Calculations with PBE in SIESTA 5.4.2 supply the surface energy and work function of 13 films with (11-20) faces that contain carbon, and these values make up the table below.

\begin{tabular}{lrrrr}
\hline
crystal & crystal structure & film & surface energy (J/m²) & work function (eV) \\
\hline
TaNbC2(11-20) & P-6m2 & 3.7 Å & 2.215 & 3.6 \\
HfTi3CN3(11-20) & R3m & 4.6 Å & 3.106 & 3.1 \\
ZrTaCN(11-20) & P3m1 & 6.3 Å & 3.015 & 3.0 \\
ZrNbC2(11-20) & R-3m & 9.7 Å & 3.199 & 3.2 \\
ZrHf3CN3(11-20) & R3m & 6.5 Å & 3.052 & 2.9 \\
TaSiC2(11-20) & P6\_3mc & 4.8 Å & 2.034 & 4.1 \\
Nb3VC2N2(11-20) & P-6m2 & 3.6 Å & 1.808 & 3.1 \\
Nb3CN2(11-20) & P-6m2 & 9.0 Å & 2.857 & 3.6 \\
Si4Ge2SnC3(11-20) & R3m & 7.0 Å & 0.823 & 4.4 \\
TiSiC2(11-20) & P3m1 & 4.8 Å & 2.203 & 3.9 \\
HfNbC2(11-20) & P-6m2 & 8.0 Å & 3.420 & 3.3 \\
HfMoCN(11-20) & P3m1 & 6.0 Å & 2.645 & 3.5 \\
GeC(11-20) & R-3m & 6.5 Å & 1.423 & 4.6 \\
\hline
\end{tabular}

The surface energy ranges from 0.823 J/m² for Si4Ge2SnC3(11-20) to 3.420 J/m² for HfNbC2(11-20). The work function and the surface energy tend to move in opposite directions: where the work function is larger, the surface energy is mostly lower. Consider, as a counterexample, Nb3CN2(11-20) and Nb3VC2N2(11-20). The work function is 3.6 eV for Nb3CN2(11-20) and 3.1 eV for Nb3VC2N2(11-20), whereas the surface energy is 2.857 J/m² and 1.808 J/m², so the surface energy of Nb3CN2(11-20) is higher despite its larger work function. Averaged over the 3 crystals that contain silicon, the surface energy is 1.687 J/m². For the remaining crystals the mean is 2.674 J/m².